## Computed band gap and mean nearest-neighbour distance for crystals that contain oxygen

The band gap and mean nearest-neighbour distance of the 18 crystals that contain oxygen in the following table are calculated values, obtained with r2SCAN as implemented in GPAW 26.7.0.

```
crystal                    band gap (eV)  mean nearest-neighbour distance (Å)
NaTaO3 (R-3)                        5.22                               2.0060
Sr2ZrGeO6 (Fm-3m)                   4.88                               2.0949
ZrHfO4 (P-4m2)                      4.86                               2.0647
BaSrZrHfO6 (F-43m)                  4.00                               2.2515
AlInO3 (P6_3/mmc)                   3.05                               1.9398
Ba2ZrSnO6 (P4/mmm)                  2.99                               2.2427
Ba2TiSnO6 (Amm2)                    2.83                               2.1318
TiGeO4 (I-4m2)                      2.83                               1.8969
BaCeO3 (cubic perovskite)           2.63                               2.4108
BaSr2Ti3O9 (P4/mmm)                 2.23                               2.1246
GaCuO2 (P6_3/mmc)                   1.19                               1.8948
TlCu7O4 (P2/m)                      0.52                               1.9092
Cu2SiO4 (I-42m)                     0.43                               1.7334
SrCaTa2O6 (Imm2)                    0.00                               2.1175
BaIrO3 (cubic perovskite)           0.00                               2.1813
Sr2TiNbO6 (P4/mmm)                  0.00                               2.1352
IrO2 (fluorite)                     0.00                               2.1258
Ba3SnO (Pm-3m)                      0.00                               2.9732
```

No consistent pattern links the band gap to the mean nearest-neighbour distance among the crystals listed.